Computed density of states near the Fermi level and transverse speed of sound for crystals that contain tantalum

The following table gives calculated values for 15 crystals that contain tantalum. The density of states near the Fermi level and transverse speed of sound were computed with PBEsol, and all runs were performed with the unnamed code.

| crystal | structure | DOS within 0.2 eV of the Fermi level (states/eV per atom) | transverse speed of sound (km/s) |
|---|---|---|---|
| TaV2MoC4 | C2/m | 0.45 | 4.8 |
| Ta4Cu3 | P6/mmm | 0.78 | 2.5 |
| ZrTaNb2N4 | P4mm | 0.41 | 3.7 |
| TiTaN2 | P-3m1 | 0.54 | 4.5 |
| TaVWC2 | R3m | 0.60 | 3.5 |
| Ta2VCN2 | P3m1 | 0.49 | 4.2 |
| HfTa3C4 | P4/mmm | 0.31 | 3.9 |
| TiTaNb2C4 | I-4m2 | 0.33 | 5.0 |
| TaNbW2 | F-43m | 0.66 | 2.2 |
| Zr2TaWN2 | P4mm | 0.80 | 2.5 |
| TiTaSiC3 | Imm2 | 0.27 | 4.6 |
| TaNb2 | I4/mmm | 1.35 | 2.0 |
| TaAlCoRh | P4mm | 0.63 | 3.0 |
| Ta2MoC3 | P-3m1 | 0.41 | 4.1 |
| TiTaMo | P3m1 | 1.13 | 2.4 |

In general, the higher the density of states near the Fermi level, the lower the transverse speed of sound, with some exceptions. One departure from the trend concerns TaV2MoC4 and HfTa3C4. With a density of states near the Fermi level of 0.45 states/eV per atom, TaV2MoC4 lies above HfTa3C4 at 0.31 states/eV per atom, but its transverse speed of sound, 4.8 km/s, is higher than that of HfTa3C4, 3.9 km/s.

The tendency is not followed by TiTaN2 and ZrTaNb2N4 either. For TiTaN2 the density of states near the Fermi level is 0.54 states/eV per atom and for ZrTaNb2N4 it is 0.41 states/eV per atom, so that TiTaN2 has the higher density of states near the Fermi level. Its transverse speed of sound, however, is higher: 4.5 km/s for TiTaN2 against 3.7 km/s for ZrTaNb2N4. The values of transverse speed of sound are bounded by those of TiTaNb2C4 and TaNb2, at 5.0 km/s and 2.0 km/s respectively. Taking separately the 7 crystals that contain carbon, one obtains a mean transverse speed of sound of 4.3 km/s. The other crystals give a mean of 2.9 km/s.